8 point defects in crystals that contain chlorine, maximum shift of a host atom and maximum gap near the Fermi level. All values calculated with PBEsol in the unnamed code.

```json
[
  {"crystal": "Li5BrCl4", "crystal structure": "I4/mmm", "defect": "Li vacancy (next to 6 Cl), cell of 49 atoms", "max. shift of a host atom (Å)": 0.1, "max. gap near the Fermi level (eV)": 5.979},
  {"crystal": "Cs5RbCl6", "crystal structure": "P-3m1", "defect": "Cl vacancy (site 1 of 3), cell of 35 atoms", "max. shift of a host atom (Å)": 0.0, "max. gap near the Fermi level (eV)": 4.089},
  {"crystal": "KClO3", "crystal structure": "R3m", "defect": "O vacancy, cell of 44 atoms", "max. shift of a host atom (Å)": 0.3, "max. gap near the Fermi level (eV)": 3.368},
  {"crystal": "Li2BrCl", "crystal structure": "P3m1", "defect": "Cl vacancy, cell of 35 atoms", "max. shift of a host atom (Å)": 0.1, "max. gap near the Fermi level (eV)": 3.328},
  {"crystal": "CaCl2O4", "crystal structure": "–", "defect": "O vacancy, sheet, cell of 27 atoms", "max. shift of a host atom (Å)": 0.6, "max. gap near the Fermi level (eV)": 2.688},
  {"crystal": "PbCl2", "crystal structure": "Pnma", "defect": "Pb vacancy, cell of 23 atoms", "max. shift of a host atom (Å)": 1.3, "max. gap near the Fermi level (eV)": 2.236},
  {"crystal": "Na6MnCl8", "crystal structure": "Fm-3m", "defect": "Na vacancy, cell of 29 atoms", "max. shift of a host atom (Å)": 0.2, "max. gap near the Fermi level (eV)": 1.465},
  {"crystal": "Cd2PCl", "crystal structure": "R3m", "defect": "Cl-on-P antisite, cell of 28 atoms", "max. shift of a host atom (Å)": 0.6, "max. gap near the Fermi level (eV)": 0.606}
]
```

Maximum shift of a host atom ranges from 0.0 Å for the Cl vacancy in Cs5RbCl6 to 1.3 Å for the Pb vacancy in PbCl2. In most cases, the larger the maximum gap near the Fermi level, the smaller the maximum shift of a host atom. The tendency does not hold for the O vacancy in CaCl2O4 and the Na vacancy in Na6MnCl8. Although the maximum gap near the Fermi level of the O vacancy in CaCl2O4 (2.688 eV) is larger than that of the Na vacancy in Na6MnCl8 (1.465 eV), its maximum shift of a host atom (0.6 Å) is larger than that of the Na vacancy in Na6MnCl8 (0.2 Å).